Below are the distance to the site's neighbours and change in volume per atom of 8 point defects in crystals that contain arsenic. All values were calculated with PBE using GPAW 26.7.0.

<table>
<tr><th>crystal</th><th>crystal structure</th><th>defect</th><th>mean distance to neighbours (Å)</th><th>change in volume (%)</th></tr>
<tr><td>Ga3AsP2</td><td>P3m1</td><td>Fe-doped, cell of 24 atoms</td><td>2.27</td><td>-1.7</td></tr>
<tr><td>InAs</td><td>zinc blende</td><td>12.5% Mg</td><td>2.61</td><td>-1.2</td></tr>
<tr><td>Ga2SbAs</td><td>P-4m2</td><td>S-doped, cell of 32 atoms</td><td>2.54</td><td>-1.0</td></tr>
<tr><td>AlInAs2</td><td>R3m</td><td>Zn-doped, −1.2% biaxial strain in the (0001) plane, cell of 28 atoms</td><td>2.47</td><td>-0.4</td></tr>
<tr><td>AlGa2As3</td><td>Cm</td><td>Zn-doped, cell of 24 atoms</td><td>2.47</td><td>-0.3</td></tr>
<tr><td>In4AsP3</td><td>P-43m</td><td>Si-doped, cell of 32 atoms</td><td>2.58</td><td>0.4</td></tr>
<tr><td>Ga4InAs5</td><td>R3m</td><td>Sn-doped, cell of 30 atoms</td><td>2.69</td><td>2.3</td></tr>
<tr><td>In3AsP2</td><td>P3m1</td><td>25% Se</td><td>2.76</td><td>5.2</td></tr>
</table>

Where the change in volume per atom is larger, the distance to the site's neighbours is usually larger too. A case that breaks the pattern is Zn-doped AlGa2As3 next to InAs with 12.5% Mg. Its change in volume per atom is larger, -0.3 % compared with -1.2 %, and still its distance to the site's neighbours is smaller, 2.47 Å compared with 2.61 Å. None of the other crystals reaches the distance to the site's neighbours of In3AsP2 with 25% Se, which is 2.76 Å, and none goes below that of Fe-doped Ga3AsP2, which is 2.27 Å.